Table: maximum atomic spin moment and gap between filled and empty levels for point defects in crystals that contain manganese

Below are 10 point defects in crystals that contain manganese with their maximum atomic spin moment and gap between filled and empty levels. The values were calculated with HSE06, using the unnamed code. The geometries come from a prior relaxation with PBE.

```
crystal	crystal structure	defect	max. spin moment of an atom (μB)	gap between filled and empty levels (eV)
NaMnO2	P2/c	Zn-doped, cell of 32 atoms	3.31	1.61
MnAlO3	P-1	O vacancy (site 3 of 3), cell of 29 atoms	3.78	2.21
Ba2MnO3	C2/c	Cr-doped, cell of 24 atoms	3.91	2.09
Mn5O8	C2/m	O vacancy (site 2 of 3), cell of 25 atoms	3.92	0.24
MnZnO2	P1	O vacancy (site 3 of 4), cell of 31 atoms	4.03	2.44
V2MnFeO7	C2	O vacancy (site 2 of 4), cell of 32 atoms	4.08	0.76
Mn3O4	I4_1/amd	S-doped, cell of 28 atoms	4.10	1.60
V2Mn2O7	C2/m	V vacancy, cell of 32 atoms	4.18	2.41
MnS	Cmc2_1	Mn interstitial, cell of 33 atoms	4.22	0.77
K2MnPI	Ima2	K interstitial, cell of 31 atoms	4.23	0.83
```

I see no clear link between the gap between filled and empty levels and the maximum atomic spin moment here.